Worked example: surface energy, minimum direct gap and ionisation energy of films with (11-20) faces

The surface energy, minimum direct gap and ionisation energy of 11 films with (11-20) faces were calculated with PBEsol in VASP 6.6.1, and the results are collected in the following table.

| crystal | crystal structure | film | surface energy (J/m²) | minimum direct gap (eV) | ionisation energy (eV) |
|---|---|---|---|---|---|
| AlGaO3(11-20) | R3m | 6.2 Å | 1.50 | 2.381 | 6.839 |
| AlP(11-20) | wurtzite | 7.7 Å | 0.89 | 1.798 | 5.874 |
| CdHgTeSe(11-20) | P3m1 | 4.5 Å | 0.16 | 1.765 | 5.509 |
| LaAlH6(11-20) | R-3m | 9.7 Å | 0.56 | 2.597 | 5.208 |
| Mg2AsI(11-20) | R3m | 8.8 Å | 0.30 | 1.429 | 5.133 |
| YH2Cl(11-20) | P6/mmm | 7.6 Å | 0.55 | 1.614 | 5.115 |
| In5SbAs3P(11-20) | R3m | 4.3 Å | 0.42 | 1.619 | 5.099 |
| GaBSb2(11-20) | R3m | 4.0 Å | 0.49 | 1.073 | 5.037 |
| ZnSnSbAs(11-20) | R3m | 4.3 Å | 0.47 | 0.972 | 4.891 |
| YAlInN3(11-20) | P3m1 | 9.7 Å | 1.70 | 0.509 | 3.800 |
| BaSrO2(11-20) | P-6m2 | 3.6 Å | 0.46 | 1.248 | 2.013 |

Of all the crystals in the table, LaAlH6(11-20) has the largest minimum direct gap, 2.597 eV, and YAlInN3(11-20) the smallest, 0.509 eV. If we order the crystals by ionisation energy, the minimum direct gap mostly increases along the list, so a higher ionisation energy tends to come with a larger minimum direct gap. One exception is AlP(11-20) compared with LaAlH6(11-20). Its ionisation energy of 5.874 eV exceeds the 5.208 eV of LaAlH6(11-20), while its minimum direct gap of 1.798 eV is smaller than the 2.597 eV of LaAlH6(11-20). The same kind of reversal occurs for Mg2AsI(11-20) relative to In5SbAs3P(11-20). Here Mg2AsI(11-20) is the crystal with the higher ionisation energy, 5.133 eV as opposed to 5.099 eV, while its minimum direct gap turns out to be smaller than that of In5SbAs3P(11-20) (1.429 eV against 1.619 eV). Although the ionisation energy of LaAlH6(11-20) (5.208 eV) is close to that of Mg2AsI(11-20) (5.133 eV), the two crystals differ clearly in minimum direct gap, with 2.597 eV and 1.429 eV.